**Crystals of space group R3 that contain oxygen, with band gaps**

This table holds calculated band gaps for 6 crystals of space group R3 that contain oxygen. The method is PBE+U, and the program is GPAW. The geometries come from an earlier relaxation with PBEsol, not from the method used for the values. The column with the mean atomic mass needs no calculation. The formula fixes it.

```json
[
  {"crystal": "GaFe3O6", "band gap (eV)": 0.65, "mean atomic mass (u)": 33},
  {"crystal": "Li2VBiO6", "band gap (eV)": 1.22, "mean atomic mass (u)": 37},
  {"crystal": "GaCuSn2O6", "band gap (eV)": 0.00, "mean atomic mass (u)": 47},
  {"crystal": "TiFe2BiO6", "band gap (eV)": 0.31, "mean atomic mass (u)": 46},
  {"crystal": "TiAlBi2O6", "band gap (eV)": 0.00, "mean atomic mass (u)": 59},
  {"crystal": "AlCuSn2O6", "band gap (eV)": 0.00, "mean atomic mass (u)": 42}
]
```

Crystals with a higher mean atomic mass mostly have a smaller band gap. GaFe3O6 and Li2VBiO6 are one counterexample. The mean atomic mass of Li2VBiO6 (37 u) is higher than that of GaFe3O6 (33 u), but the band gap of Li2VBiO6 (1.22 eV) is larger than that of GaFe3O6 (0.65 eV).